**Computed transverse speed of sound, density and longitudinal speed of sound for crystals that contain gallium**

Table 1 lists the transverse speed of sound, density and longitudinal speed of sound of 13 crystals that contain gallium. I calculated all values with PET-OMat-S+D3(BJ) in UPET 0.3.1.

```
crystal	structure	transverse speed of sound (km/s)	density (g/cm³)	longitudinal speed of sound (km/s)
AlGa3Ru2	C2	3.15	8.748	5.742
AlGaInN3	Cm	3.92	5.659	7.008
GaInSb2	Pmc2_1	1.99	5.583	3.633
Ga2Te2Se	Cc	1.87	5.441	3.145
Al2Ga2InN5	Cm	4.29	5.329	7.545
Ga5InAs6	P3m1	2.54	5.293	4.533
AlGa7As6P2	R3	2.95	5.243	4.969
SrGaGeH	P3m1	2.90	5.128	4.633
Sc2Al2GaInN6	Cm	3.67	4.516	7.270
Ga5InP6	P3m1	3.18	4.263	5.621
GaP	R-3m	3.42	4.114	5.803
AlGa4P5	R3m	3.64	3.790	6.293
Al2GaSbP2	I-4m2	3.14	3.711	5.678
```

The longitudinal speed of sound ranges from 3.145 km/s for Ga2Te2Se to 7.545 km/s for Al2Ga2InN5. The transverse speed of sound and the longitudinal speed of sound broadly go together in this table. A higher transverse speed of sound usually comes with a higher longitudinal speed of sound. This does not hold for AlGaInN3 and Sc2Al2GaInN6. Although AlGaInN3 has the higher transverse speed of sound (3.92 km/s against 3.67 km/s), its longitudinal speed of sound (7.008 km/s) is lower than that of Sc2Al2GaInN6 (7.270 km/s). I find a mean longitudinal speed of sound of 7.274 km/s for the 3 crystals that contain nitrogen, and of 5.005 km/s for the rest.